## Computed maximum zone-centre phonon frequency without LO shift, birefringence, refractive index and band gap for a set of crystals that contain lanthanum

We calculated the maximum zone-centre phonon frequency without LO shift, birefringence, refractive index and band gap of 15 crystals that contain lanthanum with PBE, using VASP, and collect the results in the table below.

```
crystal    structure  max. phonon at Γ, no LO shift (cm⁻¹)  birefringence, extraordinary less ordinary index  long-wavelength refractive index  band gap (eV)
LaNO4       I4_1/amd                                840.11                                             0.202                             1.952           3.39
La2WO6           R-3                                817.76                                             0.150                             1.969           3.04
LaScSb2O6        R3m                                694.72                                            -0.094                             2.027           3.39
LaLu2YO6       P-3m1                                578.72                                            -0.038                             2.031           3.17
LaYAl2O6         R32                                727.55                                            -0.038                             2.111           4.55
LiLaSn2O6      Fm-3m                                824.04                                             0.000                             2.141           1.40
LaAgO2      P6_3/mmc                                595.30                                            -0.044                             2.173           2.88
Ba2LaNbO6      Fm-3m                                773.04                                             0.000                             2.194           3.08
La2ScAlO6        R-3                                693.16                                            -0.072                             2.216           4.30
CaLa2TiO6        R-3                                654.50                                            -0.040                             2.256           3.17
La2MgTiO6        R-3                                691.22                                            -0.073                             2.284           3.20
La2TiZnO6        R-3                                681.63                                            -0.087                             2.365           3.08
LaScGa2O6     P4/mmm                                790.46                                            -0.043                             2.465           1.81
La2TiPbO6        R-3                                618.37                                            -0.091                             2.483           2.20
KLaTi2O6       Fm-3m                                804.21                                             0.000                             2.595           1.71
```

Of all entries, the birefringence is highest for LaNO4, at 0.202, and lowest for LaScSb2O6, at -0.094. In general, the maximum zone-centre phonon frequency without LO shift increases with the birefringence, so that a higher birefringence mostly goes along with a higher maximum zone-centre phonon frequency without LO shift. Comparing LaLu2YO6 and LaScSb2O6 shows a deviation from this behaviour, since LaLu2YO6 combines a higher birefringence (-0.038 against -0.094) with a maximum zone-centre phonon frequency without LO shift that is lower (578.72 cm⁻¹ against 694.72 cm⁻¹).